Computed density and net spin moment per atom of crystals of space group I4/mmm that contain nitrogen

Calculations with PBEsol in VASP gave density and net spin moment per atom for 7 crystals of space group I4/mmm that contain nitrogen. The table collects the results. No calculation enters the mean atomic mass. It is fixed by the composition.

| crystal | density (g/cm³) | mean atomic mass (u) | net moment per atom (μB) |
|---|---|---|---|
| FeN | 7.2 | 34.93 | 0.000 |
| Nb2VN3 | 7.8 | 46.46 | 0.113 |
| Zr4CrC2N3 | 6.9 | 48.29 | 0.264 |
| Ti5In2CoN2 | 6.7 | 55.59 | 0.109 |
| Pr2MnN2Cl2 | 6.3 | 62.24 | 1.018 |
| Hf2CrCN2 | 11.5 | 74.83 | 0.363 |
| CoPb2N2 | 10.0 | 100.27 | 0.444 |

At 1.018 μB, Pr2MnN2Cl2 has the largest net spin moment per atom in the table. At the other end stands FeN, with 0.000 μB. In most pairs of crystals, the one with the higher mean atomic mass also has the larger net spin moment per atom. Compare Ti5In2CoN2 with Nb2VN3. The mean atomic mass of Ti5In2CoN2 is higher: 55.59 u against 46.46 u. The net spin moment per atom of Ti5In2CoN2 is smaller: 0.109 μB against 0.113 μB.